### Calculated density of states near the Fermi level, product of resistivity and mean free path and Drude plasma energy for crystals that contain cobalt

None of the values in this table are measured. The density of states near the Fermi level, product of resistivity and mean free path and Drude plasma energy of these 8 crystals that contain cobalt come from PBE calculations carried out in VASP 6.6.1. One column is not a result of the calculations at all: the mean atomic mass is given by the formula.

```
crystal            DOS within 0.2 eV of the Fermi level (states/eV per atom)  resistivity × mean free path (×10⁻¹⁶ Ω m²)  Drude plasma energy (eV)  mean atomic mass (u)
CoNiSi2 (P4/mmm)                                                        0.57                                        8.87                      5.35                    43
CoAs (NiAs type)                                                        0.67                                        8.29                      5.55                    67
FeCo (CsCl type)                                                        0.72                                        7.63                      6.37                    57
CoNi2Cu2 (I4/mmm)                                                       1.33                                        7.33                      5.42                    61
FeCo2Pt (Heusler)                                                       1.41                                        6.41                      5.87                    92
MnFe2Co (P3m1)                                                          1.32                                        5.53                      5.35                    56
ScCo2Si2 (I4/mmm)                                                       0.53                                       14.12                      3.85                    44
TiAl2Co (P3m1)                                                          0.77                                       19.80                      2.46                    40
```

The density of states near the Fermi level runs from 0.53 states/eV per atom for ScCo2Si2 up to 1.41 states/eV per atom for FeCo2Pt. Here product of resistivity and mean free path and density of states near the Fermi level tend to go in opposite directions: where the product of resistivity and mean free path is larger, the density of states near the Fermi level is mostly lower.

The tendency does not hold everywhere. Take TiAl2Co and CoNiSi2: TiAl2Co has the larger product of resistivity and mean free path, 19.80 ×10⁻¹⁶ Ω m² against 8.87 ×10⁻¹⁶ Ω m², but its density of states near the Fermi level of 0.77 states/eV per atom is higher than the 0.57 states/eV per atom of CoNiSi2. Among the crystals that contain iron, of which there are 3, the density of states near the Fermi level averages 1.15 states/eV per atom. The rest of the table averages 0.77 states/eV per atom.